For 12 crystals that contain tin, the table gives density of states near the Fermi level and density as calculated with AM05 in SIESTA 5.4.2.

```
crystal,DOS within 0.2 eV of the Fermi level (states/eV per atom),density (g/cm³)
Si3Sn2C (Imm2),0.13,4.51
SnAs2Te2S2 (I-4m2),0.59,5.61
SrSn2PbSe6 (Imm2),0.32,5.78
VSnO4 (Cmmm),0.39,5.80
SnSb2Te2S2 (I-4m2),0.39,5.81
GeSn2C (P3m1),0.19,5.98
Ge5SnPb4 (I-4),0.13,6.83
LaZnSn (Ima2),0.55,7.15
InSn (C222),0.50,7.17
SnPbBiAs (R3m),0.38,7.35
Sn3Bi (I-42d),0.49,8.12
Hg2SnTeS2 (Imm2),0.30,8.23
```

No clear link between the density and the density of states near the Fermi level can be seen here. Sn3Bi and Hg2SnTeS2 have nearly the same density, 8.12 g/cm³ and 8.23 g/cm³, yet clearly different values of density of states near the Fermi level: 0.49 states/eV per atom and 0.30 states/eV per atom.